For 15 crystals that contain sulfur, the elastic constant C11, elastic constant C33, shear modulus and mean nearest-neighbour distance were calculated with UPET 0.3.1 at the PET-OMat-S level and are given in the table. It should be kept in mind that these calculations do not establish whether each crystal can be made, and some are known only on paper.

| crystal | C11 (GPa) | C33 (GPa) | shear modulus (GPa) | mean nearest-neighbour distance (Å) |
|---|---|---|---|---|
| Sn2SeS (R-3m) | 81.3 | 64.3 | 22.8 | 2.96 |
| Cd5TeSe2S2 (R3m) | 65.4 | 76.5 | 15.3 | 2.64 |
| La4CdS6O (P6_3mc) | 103.8 | 129.6 | 27.9 | 2.59 |
| NaCrSeS (R3m) | 113.7 | 78.4 | 31.1 | 2.58 |
| Mg8Te3SeS4 (P3m1) | 66.1 | 64.8 | 15.1 | 2.54 |
| In2SN (R-3m) | 144.2 | 159.4 | 42.2 | 2.53 |
| MgS (wurtzite) | 80.3 | 73.8 | 17.7 | 2.46 |
| Ca2NbAlS6 (R3) | 95.2 | 59.9 | 22.1 | 2.46 |
| LiInS2 (R3m) | 69.1 | 45.3 | 15.2 | 2.43 |
| Mg2Zn2SeS3 (P3m1) | 91.3 | 102.5 | 22.4 | 2.41 |
| SrAlGaS4 (P4/nbm) | 54.0 | 104.6 | 20.1 | 2.40 |
| GaCuHg2S4 (I-4) | 80.4 | 77.1 | 24.1 | 2.39 |
| BeCdSeS (R3m) | 78.1 | 145.3 | 25.1 | 2.31 |
| Ni2SeS (R3m) | 180.2 | 169.8 | 49.0 | 2.29 |
| Be3CdSeS3 (R3m) | 117.4 | 180.7 | 39.6 | 2.19 |

- Crystals with a higher elastic constant C11 mostly also have a higher shear modulus.
- This does not hold for Ca2NbAlS6 and BeCdSeS: Ca2NbAlS6 has the higher elastic constant C11 of the two, 95.2 GPa compared with 78.1 GPa, while its shear modulus of 22.1 GPa is lower than the 25.1 GPa of BeCdSeS.
- The shear modulus ranges from 15.1 GPa for Mg8Te3SeS4 to 49.0 GPa for Ni2SeS.